## Data set of band gap, ionisation energy and electron affinity for films that contain magnesium

This data set lists the band gap, ionisation energy and electron affinity of 11 films that contain magnesium, all calculated with HSE06 in VASP 6.6.1. The geometries were not relaxed with the method used for the values here, but with PBEsol.

\begin{tabular}{lrrrrr}
\hline
crystal & crystal structure & film & band gap (eV) & ionisation energy (eV) & electron affinity (eV) \\
\hline
Mg3ClF5(110) & – & 10 Å, Cl at the surface & 4.21 & 7.4 & 3.16 \\
Mg5Se2S3(010) & Cm & 6.1 Å & 3.78 & 6.6 & 2.82 \\
MgTe(11-20) & wurtzite & 6.8 Å & 3.49 & 6.3 & 2.86 \\
MgZn2CdS4(11-20) & R3m & 9.8 Å & 3.43 & 6.7 & 3.27 \\
Mg3TeSeS(100) & Imm2 & 6.4 Å & 2.98 & 6.0 & 3.01 \\
MgGeN2(11-20) & P3m1 & 9.6 Å & 1.97 & 5.6 & 3.65 \\
Mg3P2(11-20) & P-3m1 & 12.4 Å & 1.62 & 4.7 & 3.06 \\
MgHg2Te2S(100) & Imm2 & 6.7 Å & 1.39 & 5.5 & 4.14 \\
Mg2PbSe3(001) & – & 9 Å, Mg at the surface & 0.91 & 5.5 & 4.56 \\
KMgBi(100) & – & 7 Å, K at the surface & 0.83 & 3.9 & 3.07 \\
MgScGa(110) & – & 9 Å, Sc at the surface & 0.41 & 4.2 & 3.75 \\
\hline
\end{tabular}

The ionisation energy and the band gap tend to go together in this table: a higher ionisation energy usually comes with a larger band gap. Compare Mg2PbSe3(001) with Mg3P2(11-20). Although Mg2PbSe3(001) has the higher ionisation energy (5.5 eV, against 4.7 eV for Mg3P2(11-20)), its band gap of 0.91 eV is smaller than the 1.62 eV of Mg3P2(11-20). Of all crystals in the table, Mg3ClF5(110) has the highest ionisation energy (7.4 eV) and KMgBi(100) the lowest (3.9 eV).